Point defects in crystals that contain oxygen compared by distance to the site's neighbours and change in volume per atom

The distance to the site's neighbours and change in volume per atom shown here were calculated for 13 point defects in crystals that contain oxygen with VASP at the rev-vdW-DF2 level.

| crystal | crystal structure | defect | mean distance to neighbours (Å) | change in volume (%) |
|---|---|---|---|---|
| VCuO4 | Imma | 16.7% Cr | 1.641 | -0.2 |
| Bi2SeO5 | Aem2 | Ge-doped, cell of 32 atoms | 1.838 | -0.9 |
| ZnCdH4O4 | P2/m | Al-doped, cell of 40 atoms | 1.944 | 0.8 |
| CuSn5O6 | P4mm | 10% Ga | 2.058 | -2.0 |
| TlSbO2 | P4mm | 12.5% Zn, −2.25% biaxial strain in the (001) plane | 2.084 | -1.4 |
| TaMoO4 | P-6m2 | Ga-doped, cell of 24 atoms | 2.084 | 0.2 |
| NiH2O2 | P-3m1 | Cu-doped, cell of 45 atoms | 2.113 | 0.4 |
| WSeO | P-6m2 | 25% Nb | 2.123 | 0.5 |
| SnO | P4/nmm | 6.25% Ga, +2.4% biaxial strain in the (001) plane | 2.133 | -1.0 |
| Sn5PbO6 | P4mm | 10% Bi | 2.243 | -2.7 |
| CdH2O2 | P-3m1 | Sb-doped, cell of 45 atoms | 2.315 | 2.8 |
| GeSnO2 | P4/nmm | F-doped, cell of 32 atoms | 2.343 | -1.6 |
| BaSnO3 | cubic perovskite | 12.5% K | 2.991 | -0.1 |

No crystal in the table exceeds the distance to the site's neighbours of BaSnO3 with 12.5% K, 2.991 Å, and none falls below that of VCuO4 with 16.7% Cr, 1.641 Å. Compared crystal by crystal, distance to the site's neighbours and change in volume per atom follow no recognizable pattern.

Crystals that contain tin, 5 in number, average 2.354 Å in distance to the site's neighbours, compared with 2.018 Å for the rest. Sb-doped CdH2O2 and F-doped GeSnO2 nearly match in distance to the site's neighbours (2.315 Å and 2.343 Å), whereas their changes in volume per atom stand clearly apart at 2.8 % and -1.6 %.